## Table of minimum optical phonon frequency, elastic constant C11, elastic constant C12 and lattice parameter a for crystals with the half-Heusler structure

We calculated the minimum optical phonon frequency, elastic constant C11, elastic constant C12 and lattice parameter a of 16 crystals with the half-Heusler structure. The method was MACE-MPA-0, and the program was MACE 0.3.16. The results are in the table.

```
crystal  min. optical phonon at Γ (cm⁻¹)  C11 (GPa)  C12 (GPa)   a (Å)
CePdSn                              93.0      135.0      47.29  6.7710
LuAuSn                             115.8      141.3      71.54  6.6401
ErAlAu                             112.6       94.4      55.07  6.5864
LiTbSi                             182.1      114.0      44.54  6.2609
KNaO                               160.4       74.0      11.39  6.1233
NbCoPb                             176.4      291.0     111.98  6.0920
HfPtSi                             174.1      256.8     153.03  6.0876
NiReBi                              86.9      158.2     106.17  6.0398
HfRuSi                             130.3      224.0     110.24  6.0292
ScRhS                               78.7      119.8     120.54  6.0152
PdSiAs                             124.2      117.7      89.05  5.9851
ZnAlPd                             161.1       97.4      83.64  5.9485
PtMoSi                             218.5      218.7     209.89  5.8746
CoMoSi                             223.2      352.4     181.36  5.5601
FeSiAs                             166.5      129.7     100.07  5.5202
NiReP                               43.7      194.1     266.29  5.4613
```

Of all the crystals, CePdSn reached the largest lattice parameter a: 6.7710 Å. NiReP had the smallest lattice parameter a: 5.4613 Å. Elastic constant C12 and lattice parameter a tended to move in opposite directions. A higher elastic constant C12 usually came with a smaller lattice parameter a. The tendency failed for NbCoPb and ZnAlPd. NbCoPb had a higher elastic constant C12 (111.98 GPa against 83.64 GPa). But its lattice parameter a of 6.0920 Å was larger than the 5.9485 Å of ZnAlPd.